Crystals of four elements: minimum direct gap and effective hole mass

The minimum direct gap and effective hole mass of 15 crystals of four elements were computed with r2SCAN in VASP. The table collects the results.

| crystal | minimum direct gap (eV) | hole mass (mₑ) |
|---|---|---|
| AlGa3In2As6 (Cm) | 0.69 | 0.14 |
| Mg3HgTe2S2 (P3m1) | 0.99 | 0.30 |
| Al4CdAs4Te (R3m) | 1.25 | 0.39 |
| Sc4AlIn3N8 (Pm) | 1.69 | 0.50 |
| Zr2TiPb3O9 (Amm2) | 3.25 | 0.58 |
| YSc2GaN4 (R-3m) | 1.84 | 0.63 |
| ZrTiPb2O6 (I4/m) | 2.66 | 0.68 |
| ZrSn2Pb3O9 (Pmm2) | 2.75 | 0.78 |
| BaAl2SnO6 (R32) | 0.85 | 1.22 |
| HfSiGe2O8 (Pm) | 2.53 | 1.54 |
| LaYAl2O6 (P2_1/c) | 4.00 | 1.58 |
| Zr2HfTiO8 (I-42m) | 4.00 | 1.67 |
| Zr2HfSiO8 (Pm) | 3.35 | 2.09 |
| CsRbGe2Br6 (Pm) | 3.67 | 2.98 |
| CsRbPtCl6 (F-43m) | 2.20 | 3.14 |

The effective hole mass and the minimum direct gap tend to rise together. For BaAl2SnO6 and Zr2TiPb3O9 the order is not as expected. BaAl2SnO6 has a larger effective hole mass (1.22 mₑ against 0.58 mₑ) and a smaller minimum direct gap (0.85 eV against 3.25 eV).

CsRbPtCl6 and LaYAl2O6 likewise depart from the trend. Of the two, CsRbPtCl6 has the larger effective hole mass (3.14 mₑ and 1.58 mₑ). The minimum direct gap of CsRbPtCl6 (2.20 eV) is nonetheless smaller than that of LaYAl2O6 (4.00 eV). The effective hole mass is largest for CsRbPtCl6 and smallest for AlGa3In2As6.